### Calculated band gap and formation energy of crystals that contain selenium

For each of the 11 crystals that contain selenium below, the band gap and formation energy were calculated with PBE, using GPAW.

| crystal | structure | band gap (eV) | formation energy (eV/atom) |
|---|---|---|---|
| Li3PSeS3 | Ama2 | 2.41 | -0.891 |
| ZnAg2SiSe4 | I-4 | 0.76 | -0.384 |
| Ag4SeS | Amm2 | 0.66 | -0.063 |
| CdSe2 | Pa-3 | 0.58 | -0.338 |
| ZnCd2Te2Se | I-4m2 | 0.55 | -0.509 |
| ZnCd2HgSe3S | Pm | 0.23 | -0.550 |
| Sn2PbTe2Se | P3m1 | 0.18 | -0.365 |
| ZrWSe8 | P422 | 0.00 | -0.497 |
| Cd3PbSe4 | Pm-3m | 0.00 | -0.465 |
| Nb2GeSe | Imm2 | 0.00 | -0.522 |
| GaCuSe2 | I4_1/amd | 0.00 | -0.259 |

Ag4SeS has the highest formation energy in the table, at -0.063 eV/atom, while Li3PSeS3 has the lowest, at -0.891 eV/atom. The formation energy shows no obvious dependence on the band gap across the table.